This table contains calculated values of net spin moments per atom for 12 crystals of three elements. The calculations used r2SCAN and were carried out in the unnamed plane-wave code. Atomic positions and cell parameters were taken from a preceding PBEsol relaxation. The column for mean atomic mass is derived from the composition alone.

| crystal | structure | net moment per atom (μB) | mean atomic mass (u) |
|---|---|---|---|
| Ti5VO10 | Amm2 | 0.31 | 28.1 |
| ScTiO3 | R-3c | 0.20 | 28.2 |
| Ni3SeO6 | R3 | 0.60 | 35.1 |
| Al2CoCu | P4/mmm | 0.14 | 44.1 |
| MnFe3Co10 | P3m1 | 1.98 | 58.0 |
| BaMn2P2 | I4/mmm | 0.67 | 61.8 |
| Mn3Ni8Pt | C2/m | 1.34 | 69.1 |
| CsErS4 | P4/nbm | 0.50 | 71.4 |
| NiCu3Pt | R3m | 0.15 | 88.9 |
| HfVSe4 | P2_1/c | 0.18 | 90.9 |
| HoAgTe2 | I4_1/amd | 0.96 | 132.0 |
| CoNiW4 | R-3m | 0.28 | 142.2 |

The values of mean atomic mass and net spin moment per atom in the table are not related in a clear way. Mean net spin moment per atom: 1.33 μB for the 3 crystals that contain manganese, 0.37 μB for the remaining crystals. Of all entries, MnFe3Co10 has the largest net spin moment per atom, 1.98 μB, and Al2CoCu the smallest, 0.14 μB.